The table below lists the band gaps of 13 crystals of space group Cm, calculated with r2SCAN in GPAW. The crystal structures were relaxed with PBE before these calculations. Keep in mind that the mean atomic mass comes straight from the formula, not from the calculations.

\begin{tabular}{lrr}
\hline
crystal & band gap (eV) & mean atomic mass (u) \\
\hline
Zn2Al3InO8 & 2.634 & 32.5 \\
Al2Ga5InN8 & 2.100 & 39.3 \\
AlIn2BN4 & 0.861 & 40.4 \\
Sc2AlGaIn2N6 & 2.102 & 41.7 \\
ScTa2GaO8 & 3.975 & 50.4 \\
Al3GaB2As6 & 0.928 & 51.8 \\
SiGe2PbS5 & 0.815 & 60.1 \\
GaIn5N6 & 0.000 & 60.7 \\
AlGaSbP & 0.851 & 62.4 \\
GaIn5AsN5 & 0.000 & 65.7 \\
AlGa2InAs4 & 0.632 & 72.6 \\
ZrSn3Te2S6 & 0.000 & 74.6 \\
Ga4Sb2AsP & 0.000 & 78.5 \\
\hline
\end{tabular}

In general, where the band gap is larger, the mean atomic mass is lower, with some exceptions. ScTa2GaO8 does not fit this tendency. Its band gap is larger than that of Al2Ga5InN8 (3.975 eV against 2.100 eV), yet its mean atomic mass is higher (50.4 u against 39.3 u). Splitting the table helps here: 4 crystals contain arsenic, with a mean band gap of 0.390 eV, against 1.482 eV for the others.